Below are 17 crystals that contain niobium with their maximum zone-centre phonon frequency without LO shift, formation energy and shear modulus, all calculated with PET-OMAD-S using UPET 0.3.1.

\begin{tabular}{lrrr}
\hline
crystal & max. phonon at Γ, no LO shift (cm⁻¹) & formation energy (eV/atom) & shear modulus (GPa) \\
\hline
Ti5NbN6 (C2/m) & 618 & -1.836 & 153 \\
Zr2HfNbN4 (Cmmm) & 564 & -1.769 & 141 \\
TiNbN (Pmn2\_1) & 575 & -1.295 & 101 \\
TaNbN2 (P4/mmm) & 519 & -1.141 & 154 \\
HfTa2Nb2C5 (Cm) & 658 & -0.755 & 151 \\
NbAsP (C2/m) & 382 & -0.674 & 87 \\
Ta3Nb2C5 (C2/m) & 666 & -0.671 & 147 \\
TiNbSi4 (Amm2) & 452 & -0.609 & 90 \\
TaNbSi2Ge2 (Cm) & 307 & -0.406 & 99 \\
NbGe2 (I4/mmm) & 205 & -0.364 & 95 \\
Nb3Al8 (C2/m) & 350 & -0.364 & 84 \\
Ta2NbRu3 (P4/mmm) & 202 & -0.272 & 66 \\
NbWSiGe (Pmm2) & 431 & -0.197 & 60 \\
Ta3Nb3Al2 (R32) & 282 & -0.152 & 57 \\
NbAs2PI2 (Imm2) & 330 & -0.106 & 15 \\
NbAlCu2 (Heusler) & 258 & -0.074 & 29 \\
NbRuMo2 (F-43m) & 223 & -0.044 & 87 \\
\hline
\end{tabular}

The shear modulus ranges from 15 GPa for NbAs2PI2 to 154 GPa for TaNbN2. Crystals with a higher formation energy mostly have a lower shear modulus. NbRuMo2 breaks this tendency: its formation energy is higher than that of NbWSiGe (-0.044 eV/atom against -0.197 eV/atom), yet its shear modulus is higher (87 GPa against 60 GPa). The tendency fails for TaNbSi2Ge2 and NbAsP too. With -0.406 eV/atom against -0.674 eV/atom, the formation energy of TaNbSi2Ge2 is higher, yet its shear modulus, 99 GPa, is higher than the 87 GPa found for NbAsP.